**How sheets that contain zirconium compare in ionisation energy, minimum direct gap and electron affinity**

Here are 7 sheets that contain zirconium with their ionisation energy, minimum direct gap and electron affinity. Every value comes from an LDA calculation run in Quantum ESPRESSO 7.5. The structures themselves were not relaxed in these calculations. That step had been done earlier with PBE+D3(BJ).

\begin{tabular}{lrrrr}
\hline
crystal & form & ionisation energy (eV) & minimum direct gap (eV) & electron affinity (eV) \\
\hline
ZrBrN & 2 layers & 6.42 & 1.978 & 4.9 \\
ZrNCl & single layer & 6.92 & 2.090 & 5.0 \\
Zr3HfSe8 & single layer & 5.74 & 0.318 & 5.4 \\
ZrSe2 & single layer & 5.76 & 1.017 & 5.4 \\
ZrSeS & turned 180°, S over S & 5.98 & 1.118 & 5.5 \\
ZrHf2S6 & 2 layers & 6.52 & 1.095 & 5.6 \\
ZrS2 & 5 layers & 6.42 & 1.420 & 5.7 \\
\hline
\end{tabular}

Look down the table and a trend appears: crystals whose minimum direct gap is larger usually have an ionisation energy that is higher. ZrBrN and ZrHf2S6 go against this trend. ZrBrN has the larger minimum direct gap (1.978 eV against 1.095 eV), yet its ionisation energy is lower, at 6.42 eV against 6.52 eV. The 3 crystals that contain selenium have a mean minimum direct gap of 0.818 eV, compared with 1.646 eV for the rest. Of all the crystals here, ZrNCl has the largest minimum direct gap (2.090 eV) and Zr3HfSe8 the smallest (0.318 eV).